# Table of electronic permittivity, mean nearest-neighbour distance, transverse speed of sound and Young's modulus for crystals that contain beryllium

Below, 11 crystals that contain beryllium are listed together with their electronic permittivity, mean nearest-neighbour distance, transverse speed of sound and Young's modulus. All values were obtained from calculations with PBE in VASP.

```
crystal        structure  electronic relative permittivity  mean nearest-neighbour distance (Å)  transverse speed of sound (km/s)  Young's modulus (GPa)
LiBeSb          P6_3/mmc                             14.73                                2.621                             2.546                     62
BeTe         zinc blende                              7.42                                2.454                             2.843                     98
LiBeAs            P4/nmm                              9.29                                2.444                             3.137                     85
Zn2Be2TeSe3         Pmm2                              7.09                                2.350                             2.657                     87
Zn6BeCdS8          P-42m                              5.89                                2.302                             2.844                     84
ZnBeCdS3            P3m1                              5.82                                2.263                             2.674                     74
Zn2Be2SeS3          P3m1                              5.87                                2.208                             3.232                     99
BeS          zinc blende                              5.26                                2.111                             5.307                    161
MgBeO2                Cm                              3.09                                1.747                             4.616                    161
BaBe3O4            P-62c                              3.35                                1.744                             4.219                    191
MgBe3O4               Cm                              3.09                                1.685                             5.374                    215
```

The highest Young's modulus in the table is found for MgBe3O4 (215 GPa), the lowest for LiBeSb (62 GPa). A general tendency is observed for the transverse speed of sound and the Young's modulus to rise together. The tendency is not followed by LiBeAs and BeTe. Although the transverse speed of sound of LiBeAs is higher (3.137 km/s against 2.843 km/s), its Young's modulus is lower than that of BeTe (85 GPa against 98 GPa). A mean Young's modulus of 189 GPa is found for the 3 crystals that contain oxygen. The others average 94 GPa.